Calculations with PBEsol in CP2K 2026.2 gave the change in volume per atom and distance to the site's neighbours of 12 point defects in crystals that contain phosphorus, which are listed in the table.

\begin{tabular}{lrrrr}
\hline
crystal & crystal structure & defect & change in volume (\%) & mean distance to neighbours (Å) \\
\hline
Al2AsP & P-4m2 & Te-doped, cell of 32 atoms & 1.04 & 2.70 \\
Al4Sb3P & Cm & 8.33\% Te & 0.21 & 2.76 \\
TaNb3As2P2 & Pmm2 & 12.5\% S & -0.17 & 2.54 \\
TaP & I4\_1md & V-doped, cell of 36 atoms & -0.82 & 2.46 \\
Al2PN & R3m & 25\% Si & -3.32 & 1.77 \\
NaSrIn3P4 & P-43m & Hg-doped, cell of 36 atoms & 1.26 & 2.55 \\
Nb3AsP2 & C2 & 25\% Si & 1.17 & 2.59 \\
TaNbP2 & Imm2 & 11.1\% Hf & 0.73 & 2.57 \\
AlIn3P4 & P-43m & Ge-doped, cell of 32 atoms & 0.95 & 2.46 \\
CaCuP & P6\_3/mmc & S-doped, cell of 24 atoms & 0.20 & 2.35 \\
CdGeP2 & I-42d & Pb-doped, cell of 40 atoms & 1.96 & 2.81 \\
TaNb2P3 & C2 & 25\% Mo & -1.70 & 2.50 \\
\hline
\end{tabular}

Of all entries, Pb-doped CdGeP2 gave the largest change in volume per atom (1.96 %) and Al2PN with 25% Si the smallest (-3.32 %). A larger change in volume per atom tended to go with a larger distance to the site's neighbours. Hg-doped NaSrIn3P4 and Al4Sb3P with 8.33% Te went against this tendency. Hg-doped NaSrIn3P4 had the larger change in volume per atom (1.26 % against 0.21 %), yet its distance to the site's neighbours (2.55 Å) was smaller than that of Al4Sb3P with 8.33% Te (2.76 Å). A further departure was recorded for S-doped CaCuP relative to TaNb2P3 with 25% Mo. Its change in volume per atom was larger (0.20 % against -1.70 %), and its distance to the site's neighbours was nevertheless smaller (2.35 Å against 2.50 Å).